The table lists the estimated Vickers hardness, mean nearest-neighbour distance and elastic constant C44 of 11 crystals with the zinc-blende structure, calculated with SevenNet-0 in SevenNet.

| crystal | estimated Vickers hardness (GPa) | mean nearest-neighbour distance (Å) | C44 (GPa) |
|---|---|---|---|
| GaSb | 2.4 | 2.692 | 19 |
| GeSn | 1.8 | 2.691 | 12 |
| InAs | 2.5 | 2.681 | 18 |
| AlAs | 5.3 | 2.480 | 44 |
| GaP | 4.1 | 2.385 | 32 |
| SnC | 11.1 | 2.202 | 98 |
| InN | 7.4 | 2.190 | 69 |
| GaN | 12.8 | 1.968 | 124 |
| BP | 10.5 | 1.962 | 89 |
| AlN | 14.7 | 1.905 | 151 |
| BN | 35.9 | 1.567 | 312 |

The estimated Vickers hardness mostly fell as the mean nearest-neighbour distance rose across the table. GaSb (mean nearest-neighbour distance 2.692 Å, estimated Vickers hardness 2.4 GPa) and GeSn (mean nearest-neighbour distance 2.691 Å, estimated Vickers hardness 1.8 GPa) did not fit: the crystal with the larger mean nearest-neighbour distance had the higher estimated Vickers hardness. Of all entries, GaSb gave the largest mean nearest-neighbour distance (2.692 Å) and BN the smallest (1.567 Å). Down one group of the periodic table, the mean nearest-neighbour distance rose steadily: BN 1.567 Å, AlN 1.905 Å, GaN 1.968 Å, InN 2.190 Å.